# Computed surface energy and mean nearest-neighbour distance for a set of films with (110) faces

We calculated the surface energy and mean nearest-neighbour distance of 8 films with (110) faces with CHGNet 0.3.0+D3(BJ) as implemented in the chgnet package, and the values are collected in the table.

```
crystal	crystal structure	film	surface energy (J/m²)	mean nearest-neighbour distance (Å)
LiAgTe(110)	half-Heusler	4.6 Å	0.40	2.7596
ZnSe(110)	zinc blende	11.9 Å	0.51	2.4280
AlSb(110)	zinc blende	10.9 Å	0.54	2.6268
MgSiAs2(110)	I-42d	10.5 Å	0.67	2.3833
GaP(110)	zinc blende	7.7 Å	0.67	2.3308
BeSe(110)	zinc blende	3.6 Å	0.70	2.1033
TaBiO4(110)	I4_1/amd	10.6 Å	0.76	1.9325
Sc2Si2O7(110)	C2/m	15.1 Å	0.93	1.7139
```

Among these crystals, the mean nearest-neighbour distance reached its maximum of 2.7596 Å for LiAgTe(110) and its minimum of 1.7139 Å for Sc2Si2O7(110). A tendency was seen for the surface energy to be lower in crystals with a larger mean nearest-neighbour distance. The trend was broken by AlSb(110) and ZnSe(110): although the mean nearest-neighbour distance was larger for AlSb(110) (2.6268 Å) than for ZnSe(110) (2.4280 Å), the surface energy of AlSb(110) was higher, at 0.54 J/m² against 0.51 J/m².